## The density and shear modulus of crystals of space group P4/m

The following table contains the density and shear modulus of 16 crystals of space group P4/m. None of the values are measured. They were obtained from calculations with PBEsol in the unnamed plane-wave code.

| crystal | density (g/cm³) | shear modulus (GPa) |
|---|---|---|
| Ta2In3 | 12.022 | 46.0 |
| Ta2Ga3 | 11.965 | 55.4 |
| Ta2Al3 | 9.156 | 83.2 |
| Ti4NbRu5 | 9.107 | 111.7 |
| VCrNi8 | 9.010 | 109.4 |
| Li2HfWO6 | 6.836 | 91.5 |
| Li2WSnO6 | 6.094 | 86.5 |
| Li2WGeO6 | 6.027 | 113.1 |
| Li2NbBiO6 | 5.689 | 73.3 |
| Li2TaNbO6 | 5.658 | 103.0 |
| Li2WSiO6 | 5.651 | 137.5 |
| Li2ZrWO6 | 5.520 | 85.2 |
| Li2TiWO6 | 5.397 | 105.2 |
| ReMoS6 | 4.881 | 56.5 |
| Li2NbSbO6 | 4.806 | 98.8 |
| BaSrCa8 | 2.094 | 7.2 |

Sorting the crystals by density reveals no consistent pattern in their shear modulus. A similar density does not guarantee a similar shear modulus. For Li2NbBiO6 the two values are 5.689 g/cm³ and 73.3 GPa, and for Li2WSiO6 they are 5.651 g/cm³ and 137.5 GPa.